Screening results: Poisson's ratio, transverse speed of sound, volume per atom and Young's modulus for crystals of space group Immm

This table brings together the Poisson's ratio, transverse speed of sound, volume per atom and Young's modulus of 11 crystals of space group Immm. The numbers come from calculations with MACE-MPA-0+D3(BJ) in MACE.

```
crystal   Poisson's ratio  transverse speed of sound (km/s)  volume per atom (Å³)  Young's modulus (GPa)
YSc2N3              0.184                             5.474                12.387                    350
SiSn3O8             0.307                             3.750                11.188                    233
LuTaO4              0.312                             3.016                12.792                    217
SrZn2O3             0.295                             3.204                12.526                    156
BaSr4O5             0.242                             3.209                17.946                    134
SrCd2O3             0.319                             2.441                14.996                    105
Mg6SiGe2            0.240                             3.594                20.645                     91
Ba3SrO8             0.334                             2.466                16.497                     85
Mg6SiSn2            0.298                             2.811                23.370                     67
Mg2SnTe3            0.261                             2.168                27.284                     66
Li2AgCl3            0.316                             2.251                18.177                     46
```

On the whole, the Young's modulus and the volume per atom run against each other: where the Young's modulus is higher, the volume per atom tends to be smaller. An exception to this trend shows up with Mg6SiSn2 and Li2AgCl3. Although Mg6SiSn2 has the higher Young's modulus of the two (67 GPa against 46 GPa), its volume per atom is larger, at 23.370 Å³ against 18.177 Å³. The volume per atom spans from 11.188 Å³ for SiSn3O8 up to 27.284 Å³ for Mg2SnTe3. The mean volume per atom is 23.766 Å³ among the 3 crystals that contain magnesium and 14.564 Å³ among the rest.